Listed here are 12 crystals that contain titanium together with their density of states near the Fermi level, c-axis product of resistivity and mean free path, formation energy and basal-plane Drude plasma energy, each obtained from an r2SCAN calculation in the unnamed plane-wave code.

```
crystal            DOS within 0.2 eV of the Fermi level (states/eV per atom)  c-axis product of resistivity and mean free path (×10⁻¹⁶ Ω m²)  formation energy (eV/atom)  basal-plane Drude plasma energy (eV)
Ti2VCN2 (P3m1)                                                          0.44                                                            10.8                       -1.46                                  5.21
MgTiPt2 (P4/mmm)                                                        0.37                                                            10.9                       -0.98                                  4.28
ZrTiSi (P4/nmm)                                                         0.83                                                            23.6                       -0.83                                  4.16
ScTiSi (P4/nmm)                                                         0.76                                                            41.9                       -0.75                                  2.98
Ti3AlRu2 (P4/mmm)                                                       0.60                                                            16.4                       -0.67                                  2.81
Ti3Pd2 (I4/mmm)                                                         1.08                                                            19.4                       -0.42                                  4.09
TiAl5 (R32)                                                             0.43                                                            17.2                       -0.22                                  4.95
TiCuPtW (P4mm)                                                          0.96                                                            18.2                       -0.18                                  3.81
TiAgRuW (P4mm)                                                          0.51                                                            50.7                        0.04                                  4.13
TiTaNb2 (P4mm)                                                          1.54                                                             6.2                        0.04                                  7.12
Ti3W (P4/mmm)                                                           1.67                                                            10.8                        0.08                                  6.12
TiCu2Mo (P-6m2)                                                         0.90                                                            10.4                        0.27                                  5.53
```

The c-axis product of resistivity and mean free path and the basal-plane Drude plasma energy tend to move in opposite directions: a larger c-axis product of resistivity and mean free path usually comes with a lower basal-plane Drude plasma energy. Not every pair follows the pattern. For ZrTiSi and Ti3AlRu2, the c-axis products of resistivity and mean free path are 23.6 ×10⁻¹⁶ Ω m² and 16.4 ×10⁻¹⁶ Ω m², so ZrTiSi has the larger c-axis product of resistivity and mean free path, yet the basal-plane Drude plasma energies are 4.16 eV and 2.81 eV, and the basal-plane Drude plasma energy of ZrTiSi is the higher one. Of all entries, Ti3AlRu2 has the lowest basal-plane Drude plasma energy at 2.81 eV, and TiTaNb2 the highest at 7.12 eV. MgTiPt2 and Ti3W have nearly the same c-axis product of resistivity and mean free path, 10.9 ×10⁻¹⁶ Ω m² and 10.8 ×10⁻¹⁶ Ω m², but clearly different basal-plane Drude plasma energies, 4.28 eV and 6.12 eV. Some of the crystals here exist only on paper, and calculations of this kind cannot show whether all of them can be made.